**Computed volume per atom, maximum atomic spin moment and density for crystals of space group C2/m**

The volume per atom, maximum atomic spin moment and density of 8 crystals of space group C2/m are listed in the table below. All values were calculated at the PBE level with GPAW.

| crystal | volume per atom (Å³) | max. spin moment of an atom (μB) | density (g/cm³) |
|---|---|---|---|
| Cr2CuS4 | 15.391 | 1.241 | 4.6 |
| Sr2RuSnO6 | 13.112 | 1.397 | 6.2 |
| FeGe | 13.887 | 1.793 | 7.7 |
| FeCo | 11.514 | 2.630 | 8.3 |
| Cr2FeSe2S2 | 17.398 | 2.992 | 5.2 |
| Mn5CdTe6 | 23.909 | 3.746 | 6.7 |
| Mn5CdS6 | 17.596 | 4.032 | 4.6 |
| Mn5CdSe6 | 20.348 | 4.065 | 5.9 |

A tendency for the maximum atomic spin moment to be larger in crystals whose volume per atom is larger can be seen in the table. A deviation is observed for Cr2CuS4 compared with FeCo. Its volume per atom is larger (15.391 Å³ against 11.514 Å³), but its maximum atomic spin moment (1.241 μB) is smaller than that of FeCo (2.630 μB). The 3 crystals that contain cadmium have a mean maximum atomic spin moment of 3.948 μB, compared with 2.011 μB for the others.

Measured volumes are, as a rule, slightly smaller than those calculated with PBE. The calculated densities are accordingly somewhat too low.